Volume per atom, formation energy and density of crystals of space group P4/nbm

Below you'll find volume per atom, formation energy and density for 11 crystals of space group P4/nbm. These are calculated values. I used Quantum ESPRESSO with PBEsol. The mean atomic mass column comes straight from the formula, not from the calculations.

| crystal | volume per atom (Å³) | mean atomic mass (u) | formation energy (eV/atom) | density (g/cm³) |
|---|---|---|---|---|
| MnNiCl4 | 19.054 | 42.57 | −0.625 | 3.710 |
| YNbO4 | 11.930 | 40.97 | −3.262 | 5.702 |
| Ga4Pb | 21.350 | 97.22 | 0.077 | 7.561 |
| PtPb4 | 26.534 | 204.78 | −0.127 | 12.815 |
| MnNiF4 | 11.035 | 31.60 | −1.814 | 4.756 |
| LaAl6 | 20.171 | 42.97 | −0.203 | 3.538 |
| ZrTiO4 | 10.372 | 33.85 | −3.316 | 5.419 |
| Ga4In | 20.101 | 78.74 | 0.059 | 6.505 |
| MnNiBr4 | 22.883 | 72.21 | −0.421 | 5.240 |
| BaRu2PbO6 | 12.392 | 64.27 | −1.429 | 8.612 |
| ZrGeO4 | 10.257 | 37.98 | −2.634 | 6.148 |

There is a rough trend. A higher formation energy mostly comes with a higher mean atomic mass. YNbO4 and MnNiF4 are a counterexample. With −1.814 eV/atom against −3.262 eV/atom, MnNiF4 has the higher formation energy. But its mean atomic mass is lower: 31.60 u, against 40.97 u for YNbO4.